I calculated the density and mean nearest-neighbour distance for 8 crystals that contain indium with PBE+D3(BJ), using CP2K 2026.2, and put the results in the table below. The mean atomic mass doesn't come out of the calculations at all. It is fixed by the formula.

```
crystal,density (g/cm³),mean atomic mass (u),mean nearest-neighbour distance (Å)
In4Bi3Sb (P4mm),8.5,151.0,3.11
InSbTe3 (C2/m),6.6,123.9,2.99
InSbTe2Se (R3m),6.5,114.2,2.94
In2BSb3 (Imm2),5.9,101.0,2.48
AlInTlAs3 (Cm),5.8,95.2,2.53
In5AsP3N (Cc),5.2,75.6,2.42
InS (P6_3/mmc),4.6,73.4,2.54
In4PN3 (P-43m),6.1,66.5,2.25
```

- In4Bi3Sb has the largest mean nearest-neighbour distance in the table (3.11 Å), and In4PN3 has the smallest mean nearest-neighbour distance (2.25 Å).
- Crystals with a larger mean nearest-neighbour distance mostly have a higher mean atomic mass as well, though not in every case.
- It doesn't hold for InS and In2BSb3. With 2.54 Å against 2.48 Å, InS has the larger mean nearest-neighbour distance of the two, yet its mean atomic mass (73.4 u) is lower than that of In2BSb3 (101.0 u).